## Table of maximum zone-centre phonon frequency without LO shift, volume per atom and minimum optical phonon frequency for crystals of space group Imma

Here 9 crystals of space group Imma are listed with maximum zone-centre phonon frequency without LO shift, volume per atom and minimum optical phonon frequency. These values were calculated in MACE with MACE-MPA-0+D3(BJ).

<table>
<tr><th>crystal</th><th>max. phonon at Γ, no LO shift (cm⁻¹)</th><th>volume per atom (Å³)</th><th>min. optical phonon at Γ (cm⁻¹)</th></tr>
<tr><td>Ca3SiSe</td><td>240</td><td>29.259</td><td>-55.7</td></tr>
<tr><td>ZrSnS4</td><td>328</td><td>23.006</td><td>44.8</td></tr>
<tr><td>KNbWO6</td><td>938</td><td>15.790</td><td>-88.2</td></tr>
<tr><td>LaZrNO2</td><td>753</td><td>14.145</td><td>-43.4</td></tr>
<tr><td>MgGaInO4</td><td>628</td><td>11.729</td><td>87.7</td></tr>
<tr><td>ZnAlInO4</td><td>636</td><td>11.300</td><td>97.5</td></tr>
<tr><td>MgScGaO4</td><td>638</td><td>11.297</td><td>112.9</td></tr>
<tr><td>ScZnAlO4</td><td>671</td><td>10.815</td><td>124.9</td></tr>
<tr><td>Si2PbN4</td><td>762</td><td>10.554</td><td>80.0</td></tr>
</table>

The volume per atom is largest for Ca3SiSe (29.259 Å³). It is smallest for Si2PbN4 (10.554 Å³). The minimum optical phonon frequency and the volume per atom tend to move in opposite directions in this table.

The tendency fails for ZnAlInO4 and Si2PbN4. The minimum optical phonon frequency is 97.5 cm⁻¹ for ZnAlInO4 and 80.0 cm⁻¹ for Si2PbN4. The volume per atom is 11.300 Å³ for ZnAlInO4 and 10.554 Å³ for Si2PbN4, so that of ZnAlInO4 is larger. Split the table by whether the crystals contain oxygen. The 6 that do have a mean volume per atom of 12.513 Å³. The others have a mean of 20.940 Å³. Some phonon frequencies in the table may be negative. Each negative value represents an imaginary frequency. An imaginary frequency marks the structure as unstable in this form.